**Computed band gap, effective hole mass and mean nearest-neighbour distance of crystals of space group R3m**

This table covers 12 crystals of space group R3m. The columns give band gap, effective hole mass and mean nearest-neighbour distance, calculated with LDA using CP2K.

```
crystal	band gap (eV)	hole mass (mₑ)	mean nearest-neighbour distance (Å)
Y2Al2GaN5	1.9	1.851	1.96
MgScGaO4	3.2	1.400	1.96
MgAlGa3CdS8	1.4	0.782	2.42
Al2In2BN5	0.9	0.558	1.82
Mg4TeSe3	1.3	0.446	2.58
YSc2In2N5	1.1	0.401	2.27
ScBiTeSe2	0.6	0.399	2.79
Ga3B2P5	0.5	0.244	2.11
Tl3BiSe3	0.6	0.228	2.85
Ga3In2P5	0.7	0.192	2.38
MgCd4Te5	0.9	0.182	2.79
Ga3AlAs4	0.7	0.102	2.43
```

As a tendency, a larger band gap goes with a larger effective hole mass. One exception involves MgCd4Te5 and ScBiTeSe2. Of the two, MgCd4Te5 has the larger band gap, 0.9 eV to 0.6 eV. Its effective hole mass, at 0.182 mₑ, is smaller than the 0.399 mₑ of ScBiTeSe2. Ga3AlAs4 and Ga3B2P5 are another exception. Ga3AlAs4 has the larger band gap, at 0.7 eV against 0.5 eV. Yet its effective hole mass is smaller, at 0.102 mₑ against 0.244 mₑ. For the band gap, Ga3B2P5 marks the low end of the table and MgScGaO4 the high end. The mean band gap is 1.7 eV among the 4 crystals that contain magnesium. It is 0.9 eV among the others. Band gaps calculated with LDA are usually smaller than measured ones.